Calculated elastic constant C33, longitudinal speed of sound and Poisson's ratio for crystals that contain gallium

For this exercise we calculated the elastic constant C33, longitudinal speed of sound and Poisson's ratio of 8 crystals that contain gallium with SevenNet-0, using SevenNet 0.13.0, and collected the results in the table.

| crystal | structure | C33 (GPa) | longitudinal speed of sound (km/s) | Poisson's ratio |
|---|---|---|---|---|
| Al2Ga3InN6 | P3m1 | 321.26 | 7.35 | 0.293 |
| Mg2Sc3GaO8 | R-3m | 247.94 | 7.78 | 0.302 |
| Ga5SbAs2P2 | R3m | 108.23 | 4.35 | 0.313 |
| ScGa2InO6 | P-3m1 | 246.67 | 6.83 | 0.316 |
| Ga3SbAs2 | P3m1 | 78.49 | 3.72 | 0.324 |
| Ga5Sb2As2P | R3m | 82.06 | 3.80 | 0.330 |
| GaInSb2 | P3m1 | 59.30 | 3.14 | 0.343 |
| GaMo4P2C | P-3m1 | 351.50 | 6.32 | 0.399 |

Compare the longitudinal speed of sound with the elastic constant C33: where one is higher, the other is usually higher too. The tendency does not hold for Mg2Sc3GaO8 and GaMo4P2C. The longitudinal speed of sound of Mg2Sc3GaO8 is higher, 7.78 km/s against 6.32 km/s, but its elastic constant C33, 247.94 GPa, is lower than that of GaMo4P2C, 351.50 GPa.

No crystal in the table exceeds GaMo4P2C in elastic constant C33 (351.50 GPa), and none falls below GaInSb2 (59.30 GPa). If we take only the 4 crystals that contain antimony, we find a mean elastic constant C33 of 82.02 GPa, compared with 291.84 GPa for all others.